Minimum direct gaps for a set of crystals that contain gallium

We calculated the minimum direct gaps of 15 crystals that contain gallium with HSE06 in the unnamed code and give the results in the table. The crystal structures were relaxed beforehand with r2SCAN, a different method from the one used for these values. The column for mean atomic mass is taken from the formula alone.

<table>
<tr><th>crystal</th><th>mean atomic mass (u)</th><th>minimum direct gap (eV)</th></tr>
<tr><td>GaAgTe2 (I-42d)</td><td>108.2</td><td>1.184</td></tr>
<tr><td>Ga5InAs6 (P3m1)</td><td>76.1</td><td>0.851</td></tr>
<tr><td>Ga7Sb2As2P3 (R3m)</td><td>69.6</td><td>0.288</td></tr>
<tr><td>Al3GaInAs5 (R3m)</td><td>64.0</td><td>1.320</td></tr>
<tr><td>GaAlAs2 (P3m1)</td><td>61.6</td><td>1.578</td></tr>
<tr><td>GaIn5N6 (P31m)</td><td>60.7</td><td>0.970</td></tr>
<tr><td>GaAgO2 (I-42d)</td><td>52.4</td><td>1.749</td></tr>
<tr><td>LaGaO3 (R-3c)</td><td>51.3</td><td>5.605</td></tr>
<tr><td>GaS (Pnnm)</td><td>50.9</td><td>2.922</td></tr>
<tr><td>Al3GaInP5 (R3m)</td><td>42.0</td><td>2.203</td></tr>
<tr><td>Ga2O3 (Pna2_1)</td><td>37.5</td><td>4.281</td></tr>
<tr><td>Ga2O3 (R3m)</td><td>37.5</td><td>3.781</td></tr>
<tr><td>NbGaF6 (R-3)</td><td>34.6</td><td>4.365</td></tr>
<tr><td>Al3GaInN5 (R3m)</td><td>33.6</td><td>2.258</td></tr>
<tr><td>GaCuSiO4 (Cc)</td><td>32.2</td><td>2.307</td></tr>
</table>

The mean atomic mass and the minimum direct gap tend to run against each other. A higher mean atomic mass usually comes with a smaller minimum direct gap. One case against the tendency: LaGaO3 has a mean atomic mass of 51.3 u and Al3GaInN5 one of 33.6 u, but the minimum direct gap of LaGaO3 (5.605 eV) is larger than that of Al3GaInN5 (2.258 eV). The largest minimum direct gap in the set belongs to LaGaO3 at 5.605 eV, the smallest to Ga7Sb2As2P3 at 0.288 eV.